**Lattice parameter a and density of states near the Fermi level calculated for crystals of space group I-42m that contain sulfur**

The following table contains calculated values of lattice parameter a and density of states near the Fermi level for 6 crystals of space group I-42m that contain sulfur. The calculations were carried out in the unnamed plane-wave code with PBEsol. No calculation is needed for the mean atomic mass, since it follows from the formula of each crystal.

| crystal | mean atomic mass (u) | a (Å) | DOS within 0.2 eV of the Fermi level (states/eV per atom) |
|---|---|---|---|
| Au3PS4 | 93.77 | 5.51 | 0.1 |
| MnCu2SnS4 | 53.62 | 5.42 | 0.2 |
| ZnCu2PbS4 | 65.99 | 5.47 | 0.3 |
| Al3GaS4 | 34.86 | 7.36 | 0.1 |
| Cu2PS4 | 40.90 | 5.31 | 0.9 |
| Cu3SbS4 | 55.08 | 5.34 | 0.3 |

The lattice parameter a of Cu2PS4 (5.31 Å) is close to that of Cu3SbS4 (5.34 Å). Their density of states near the Fermi level, however, differs clearly, with 0.9 states/eV per atom for Cu2PS4 against 0.3 states/eV per atom for Cu3SbS4. When the crystals are compared in pairs, the one with the larger lattice parameter a usually has the lower density of states near the Fermi level. An exception to this tendency is formed by ZnCu2PbS4 and MnCu2SnS4. The lattice parameter a of ZnCu2PbS4 is larger (5.47 Å against 5.42 Å), yet its density of states near the Fermi level (0.3 states/eV per atom) is higher than that of MnCu2SnS4 (0.2 states/eV per atom).